**Calculated outward shift of the neighbours and maximum shift of a host atom for point defects in crystals that contain nitrogen**

Here are calculated values for 16 point defects in crystals that contain nitrogen, covering outward shift of the neighbours and maximum shift of a host atom, obtained with CHGNet 0.3.0 using the chgnet package.

```
crystal     crystal structure                                                               defect  mean outward shift of neighbours (Å)  max. shift of a host atom (Å)
Ta2Nb3N5                P-6m2                           N vacancy (next to 6 Ta), cell of 39 atoms                                 0.004                            0.0
ZrHfTi2N2                Cmmm                                         Zr vacancy, cell of 23 atoms                                 0.077                            0.1
Si4GeSnN8                  Pm                    Ge-on-Si antisite (site 2 of 4), cell of 28 atoms                                 0.082                            0.1
Y2Sc2InN5                 R3m                     Sc-on-Y antisite (site 1 of 2), cell of 30 atoms                                −0.088                            0.1
Sc2Al2InN5                R3m                    Sc-on-Al antisite (site 2 of 2), cell of 40 atoms                                 0.081                            0.1
AlIn3N4                  P3m1                            N vacancy (site 3 of 4), cell of 31 atoms                                 0.073                            0.1
GaIn2N3                  P3m1                            N vacancy (site 1 of 6), cell of 35 atoms                                 0.050                            0.1
ScN                    I4/mmm  Sc vacancy, −3% biaxial strain in the (001) plane, cell of 31 atoms                                 0.098                            0.2
Y2Sc3N5                  R-3m                                          Y vacancy, cell of 29 atoms                                 0.156                            0.2
Si3Ge3N8                   Pm                           Ge vacancy (site 1 of 3), cell of 27 atoms                                −0.110                            0.2
Sc3InN4                  Pmm2                                         In vacancy, cell of 31 atoms                                 0.120                            0.2
Y2ScAlN4                P-42m                                          Y vacancy, cell of 31 atoms                                 0.223                            0.2
Al3InN4                 P-43m                                          N vacancy, cell of 31 atoms                                 0.198                            0.3
Al3GaIn2N6                 Cm                  N vacancy (next to 3 Al and 1 In), cell of 35 atoms                                 0.203                            0.3
ZnSiN2                    R3m           Zn-on-N antisite (next to 3 Si and 1 Zn), cell of 28 atoms                                 0.324                            0.4
Al5In3N8                   Pm                            N vacancy (site 3 of 8), cell of 31 atoms                                 0.313                            0.6
```

There is a general tendency for the outward shift of the neighbours to be larger where the maximum shift of a host atom is larger, with some exceptions. The trend breaks for the Ge vacancy in Si3Ge3N8 relative to the Ge-on-Si antisite in Si4GeSnN8, where a larger maximum shift of a host atom (0.2 Å rather than 0.1 Å) comes with an outward shift of the neighbours that is smaller, namely −0.110 Å rather than 0.082 Å. The 6 crystals that contain aluminium have a mean outward shift of the neighbours of 0.182 Å, against 0.071 Å for the rest. The Zn-on-N antisite in ZnSiN2 has the largest outward shift of the neighbours in the table at 0.324 Å, while the Ge vacancy in Si3Ge3N8 has the smallest at −0.110 Å.